Computed distance to the site's neighbours and change in volume per atom, point defects in crystals that contain nitrogen

For each of 8 point defects in crystals that contain nitrogen, the file records the distance to the site's neighbours and change in volume per atom as calculated with PET-OMat-S+D3(BJ) using UPET.

```
crystal  crystal structure                      defect  mean distance to neighbours (Å)  change in volume (%)
Ge2SiN4                 P1  Al-doped, cell of 28 atoms                           1.8521                  0.11
NaYZnN2               I4mm  Au-doped, cell of 25 atoms                           2.0231                  0.12
AlN               wurtzite  Li-doped, cell of 72 atoms                           2.0141                  0.55
Ge3N4               P6_3/m                    16.7% Al                           1.8522                  0.85
YScN2                 C2/m                     8.33% C                           2.3645                  0.94
Al5GaN6                 R3  Pb-doped, cell of 48 atoms                           2.1442                  1.70
AlB2N3                P3m1                    6.25% Si                           1.7489                  1.91
Si3N4               P6_3/m  Sb-doped, cell of 28 atoms                           1.9696                  4.11
```

Of the crystals listed, AlB2N3 with 6.25% Si has the smallest distance to the site's neighbours (1.7489 Å) and YScN2 with 8.33% C the largest (2.3645 Å). Sorting by distance to the site's neighbours does not bring the values of change in volume per atom into any recognisable order.